For 8 magnesium-doped crystals, the substitution energy, distance to the site's neighbours, maximum gap near the Fermi level and maximum atomic spin moment were calculated with r2SCAN, using VASP 6.6.1, and are given in the following table.

```
crystal	crystal structure	defect	substitution energy (eV)	mean distance to neighbours (Å)	max. gap near the Fermi level (eV)	max. spin moment of an atom (μB)
GaHO2	Pmn2_1	Mg-doped, cell of 32 atoms	0.478	2.062	4.00	0.2
NaCrSe2	R-3m	Mg-doped, cell of 28 atoms	0.684	2.824	0.89	3.3
CsKScAgCl6	F-43m	Mg-doped, cell of 40 atoms	-1.273	2.542	3.46	0.3
Al5InN6	Cm	Mg-doped, cell of 36 atoms	3.127	2.064	3.03	0.1
AlN	wurtzite	Mg-doped, cell of 36 atoms	3.654	2.036	4.61	0.2
AlAgO2	R-3m	Mg-doped, cell of 28 atoms	2.640	2.044	1.97	0.1
NaAlI4	Pnma	Mg-doped, cell of 24 atoms	2.479	3.383	2.39	0.2
Al2SiO5	P-1	Mg-doped, cell of 32 atoms	3.707	2.025	6.46	0.1
```

With respect to the substitution energy, the extremes are Mg-doped Al2SiO5 at 3.707 eV and Mg-doped CsKScAgCl6 at -1.273 eV. A higher substitution energy goes, as a rule, with a smaller maximum atomic spin moment. An exception is Mg-doped AlN compared with Mg-doped AlAgO2. Although Mg-doped AlN has the higher substitution energy, 3.654 eV against 2.640 eV, its maximum atomic spin moment of 0.2 μB is larger than the 0.1 μB of Mg-doped AlAgO2. The 5 crystals that contain aluminium have a mean substitution energy of 3.121 eV. For the remaining crystals the mean is -0.037 eV. Each defect is neutral, and its energy is computed for atoms exchanged with the pure elements.